We have now completed r2SCAN+rVV10 calculations in the unnamed plane-wave code for 10 crystals that contain aluminium, and the table below gives the resulting Young's modulus, Debye temperature and maximum zone-centre phonon frequency without LO shift for each of them.

```
crystal,structure,Young's modulus (GPa),elastic Debye temperature (K),"max. phonon at Γ, no LO shift (cm⁻¹)"
MgHfAl2O6,P4/mmm,333.3,724,896
Y2ScAlO6,P-6m2,207.9,598,853
AlGaCu2O4,P-3m1,201.9,557,801
Ba2TaAlO6,Fm-3m,274.8,539,791
Ba2NbAlO6,Fm-3m,271.9,583,770
ScAlIn2O6,P-6m2,202.2,541,765
Al3NiPt,P3m1,225.7,465,391
AlOs2Mo,Heusler,344.7,411,325
AlRu2Mo,Heusler,270.0,449,323
AlRh,CsCl type,280.2,512,295
```

The table suggests that a higher maximum zone-centre phonon frequency without LO shift goes, more often than not, with a higher Debye temperature. This tendency does not hold everywhere. AlOs2Mo has a higher maximum zone-centre phonon frequency without LO shift than AlRh (325 cm⁻¹ against 295 cm⁻¹), yet its Debye temperature of 411 K is lower than the 512 K of AlRh. The highest maximum zone-centre phonon frequency without LO shift in the table belongs to MgHfAl2O6 (896 cm⁻¹), and the lowest to AlRh (295 cm⁻¹). The 6 crystals that contain oxygen have a mean maximum zone-centre phonon frequency without LO shift of 813 cm⁻¹, against 334 cm⁻¹ for the remaining ones.

These results leave open whether every one of the crystals can be produced, since some of them exist only as calculated structures.